**Calculated values of mean nearest-neighbour distance and density across crystals of space group Pm that contain phosphorus**

Using PET-MAD-S 1.6 as implemented in UPET, we computed the mean nearest-neighbour distance and density of 16 crystals of space group Pm that contain phosphorus. The table below summarizes these values. The mean atomic mass listed here is fixed by the formula and is therefore not an outcome of the calculations.

```
crystal        mean atomic mass (u)  mean nearest-neighbour distance (Å)  density (g/cm³)
Al3InAsPN2                       41                                2.044              4.1
AlGaInBP4                        43                                2.206              3.8
CuAgGe2P2S2                      55                                2.250              4.5
Si4GeSnP8                        39                                2.271              3.0
GaAlP2                           40                                2.363              3.2
Al4SbAsP2                        46                                2.427              3.3
Al6Sb2AsP3                       48                                2.438              3.4
Al2SbP                           52                                2.457              3.5
Ga2In2SbAsP2                     78                                2.463              5.1
GaSbAsP                          74                                2.473              4.9
Ga6Sb3As2P                       80                                2.481              5.3
Ga4In6SbAs3P6                    75                                2.498              4.9
Ta4Nb4As3P5                      92                                2.543              9.3
AlIn5As5P                        84                                2.564              5.2
NaLaZn2Cd2P4                     64                                2.603              5.0
In6As5P                          91                                2.613              5.4
```

Of all the entries, Ta4Nb4As3P5 reaches the highest density, 9.3 g/cm³, whereas Si4GeSnP8 shows the lowest, 3.0 g/cm³. There is a broad tendency for the mean atomic mass to be higher in crystals whose density is higher.

The trend does not hold for Al3InAsPN2 and Al6Sb2AsP3. Although the density of Al3InAsPN2, 4.1 g/cm³, is higher than that of Al6Sb2AsP3, 3.4 g/cm³, its mean atomic mass is lower, at 41 u against 48 u. That Al6Sb2AsP3 is less dense than Al3InAsPN2 despite its heavier atoms is explained by the room they occupy, 23.67 Å³ per atom against 16.73 Å³. For the 7 crystals that contain aluminium, the mean density comes to 3.8 g/cm³, against 5.3 g/cm³ for all others.